The table lists the minimum direct gap and mean nearest-neighbour distance of 15 crystals of space group R-3m, calculated with r2SCAN+D3(BJ) in VASP 6.6.1. Unlike the other columns, the mean atomic mass is fixed by the formula alone.

```
crystal  minimum direct gap (eV)  mean nearest-neighbour distance (Å)  mean atomic mass (u)
B4C3                         2.8                                 1.61                  11.3
BSe                          3.3                                 1.88                  44.9
BTe                          2.7                                 1.99                  69.2
GaAgO2                       2.3                                 2.02                  52.4
MgZnO2                       3.8                                 2.10                  30.4
NaTlF2                       3.1                                 2.44                  66.3
Tl2O                         0.9                                 2.53                 141.6
KLaO2                        4.2                                 2.55                  52.5
RbLaO2                       3.9                                 2.59                  64.1
ZnBr2                        3.8                                 2.61                  75.1
ZrSe2                        1.4                                 2.69                  83.1
SnSe2                        0.8                                 2.71                  92.2
CdBr2                        3.6                                 2.79                  90.7
HgBr2                        2.1                                 2.83                 120.1
Bi2Te3                       0.7                                 3.10                 160.2
```

Bi2Te3 has the largest mean nearest-neighbour distance in the table, 3.10 Å, and B4C3 the smallest, 1.61 Å. As a rule, the mean nearest-neighbour distance is larger for the crystals whose mean atomic mass is higher.

The tendency does not hold for Tl2O and ZrSe2. Although Tl2O has the higher mean atomic mass, 141.6 u against 83.1 u, its mean nearest-neighbour distance of 2.53 Å is smaller than the 2.69 Å of ZrSe2. The mean nearest-neighbour distance increases steadily down the group in the series ZnBr2 2.61 Å, CdBr2 2.79 Å, HgBr2 2.83 Å.